**Point defects in crystals that contain antimony: distance to the site's neighbours, density of states near the Fermi level and change in volume per atom**

The table below gives calculated values of the distance to the site's neighbours, density of states near the Fermi level and change in volume per atom for 17 point defects in crystals that contain antimony. All calculations used r2SCAN as implemented in the unnamed code.

| crystal | crystal structure | defect | mean distance to neighbours (Å) | DOS within 0.4 eV of the Fermi level (states/eV per atom) | change in volume (%) |
|---|---|---|---|---|---|
| Mg6CuSb | Amm2 | 4.17% In | 3.126 | 0.3 | 0.0 |
| Ga2In2Sb3As | R3m | Zn-doped, cell of 32 atoms | 2.613 | 0.1 | −2.0 |
| SrCu2Sb2 | Cmme | Si-doped, cell of 30 atoms | 2.366 | 0.3 | −1.8 |
| LaPd2Sb2 | P4/nmm | 12.5% Pb | 2.765 | 0.4 | 0.6 |
| Sb | R-3m | 6.25% Au | 2.974 | 0.4 | −5.8 |
| GaInSbN | R3m | Si-doped, cell of 28 atoms | 1.747 | 0.2 | 0.2 |
| AlIn5Sb4N2 | Pm | 20% Ge | 1.909 | 0.2 | −1.4 |
| SrPtSb | P-6m2 | 12.5% Sn, +0.75% biaxial strain in the (0001) plane | 2.612 | 0.4 | 0.6 |
| Cu3SbSe4 | I-42m | 8.33% Pb | 2.883 | 0.4 | 4.8 |
| In5Sb4P | R3m | Sn-doped, cell of 30 atoms | 2.781 | 0.1 | −0.1 |
| Ca3Au3Sb2P | P-6 | 8.33% S | 3.048 | 0.1 | 0.4 |
| In3Sb2P | P3m1 | Hg-doped, cell of 24 atoms | 2.765 | 0.1 | −0.6 |
| SnSb2Te2S2 | R-3m | 25% Ag | 2.804 | 0.3 | −2.2 |
| Ti2SbP | P6_3/mmc | 25% Cd | 3.003 | 0.6 | 0.5 |
| Pa3Sb4 | I-43d | 8.33% Zr | 3.105 | 2.1 | −0.9 |
| In2SbP | R3m | 12.5% Cd | 2.696 | 0.2 | −1.1 |
| La6Bi3SbAs2 | C2/m | Te-doped, cell of 36 atoms | 3.343 | 0.2 | −0.4 |

Within this set, the distance to the site's neighbours shows no evident dependence on the density of states near the Fermi level. For the 6 entries that contain indium, the mean distance to the site's neighbours is 2.418 Å, against 2.912 Å for the others.